# Crystals of three elements: minimum direct gap, density and mean nearest-neighbour distance

The following table gives minimum direct gap, density and mean nearest-neighbour distance for 15 crystals of three elements, as calculated by VASP 6.6.1 at the r2SCAN level. The column for mean atomic mass is computed from the formula alone.

```
crystal    structure  mean atomic mass (u)  minimum direct gap (eV)  density (g/cm³)  mean nearest-neighbour distance (Å)
Y4As2Te3       P-43m                 98.70                      0.3             4.30                                2.935
Si5Ge5Sn2         Cm                 61.75                      0.3             4.38                                2.444
Ge2Bi2Te5         Cm                133.47                      0.4             6.63                                2.846
MgZrS3            Cm                 42.34                      0.7             3.20                                2.481
Tl3SbBr6       Fm-3m                121.43                      1.1             5.08                                3.075
YIn4N5          I4/m                 61.82                      1.2             7.84                                2.289
CoAsS          P2_13                 55.30                      1.4             6.42                                2.286
Hf5SiN8        F-43m                 73.76                      1.6             9.98                                2.000
LiVO3            R-3                 21.18                      2.9             3.65                                1.793
ZrTi3O8           Pm                 30.23                      3.6             2.85                                1.862
Ba2ZrO4       I4/mmm                 61.41                      3.8             6.02                                2.256
Mg3SeS2           R3                 36.00                      3.8             2.52                                2.466
HfSO           P2_13                 75.52                      4.0             8.30                                2.232
Li7TaO6           R3                 23.25                      5.2             4.23                                1.911
NaScO2          R-3m                 24.99                      5.2             3.55                                2.207
```

In most cases, the larger the mean nearest-neighbour distance, the smaller the minimum direct gap. The tendency does not hold for HfSO compared with LiVO3. Although HfSO has the larger mean nearest-neighbour distance (2.232 Å, against 1.793 Å for LiVO3), its minimum direct gap of 4.0 eV is larger than the 2.9 eV of LiVO3. The tendency also fails for Tl3SbBr6 relative to Si5Ge5Sn2. With mean nearest-neighbour distance values of 3.075 Å and 2.444 Å, Tl3SbBr6 has the larger mean nearest-neighbour distance, whereas its minimum direct gap of 1.1 eV is larger than the value of 0.3 eV for Si5Ge5Sn2.